Table of calculated distance to the site's neighbours and change in volume per atom: point defects in crystals that contain cadmium

This table gives calculated values, not measured ones: the distance to the site's neighbours and change in volume per atom of 11 point defects in crystals that contain cadmium, obtained with SevenNet-0 in SevenNet 0.13.0.

```
crystal     crystal structure                                                                defect  mean distance to neighbours (Å)  change in volume (%)
MgZn3Cd2O6                 Cm                                            Sn-doped, cell of 36 atoms                            2.139                  0.63
CdZnS2                   P3m1                                                                 25% N                            2.235                 −9.16
CdS                  wurtzite  Al-doped, −0.8% biaxial strain in the (0001) plane, cell of 36 atoms                            2.309                 −0.78
ZnCdO2                    R3m                                                               7.14% P                            2.411                  3.42
CdCu2SnS4               I-42m                                                                25% Mg                            2.461                  4.05
MgZnCd2S4                  Pm                                                              12.5% Cl                            2.676                  1.55
Cd3TeSe2                 P3m1                                            Sb-doped, cell of 24 atoms                            2.763                  0.25
CaCd2P2                 P-3m1                                            Li-doped, cell of 30 atoms                            2.821                 −0.79
Mg2ZnCdTe4                 Cm                                                              12.5% In                            2.905                  0.70
Cd4TeS3                 P-43m                                            Br-doped, cell of 32 atoms                            2.973                  1.64
Mg4CdTe4Se               R-3m                                            Bi-doped, cell of 30 atoms                            3.041                  0.50
```

Of all entries, CdCu2SnS4 with 25% Mg reaches the largest change in volume per atom (4.05 %), while CdZnS2 with 25% N shows the smallest (−9.16 %). Across these crystals, knowing the change in volume per atom tells little about the distance to the site's neighbours.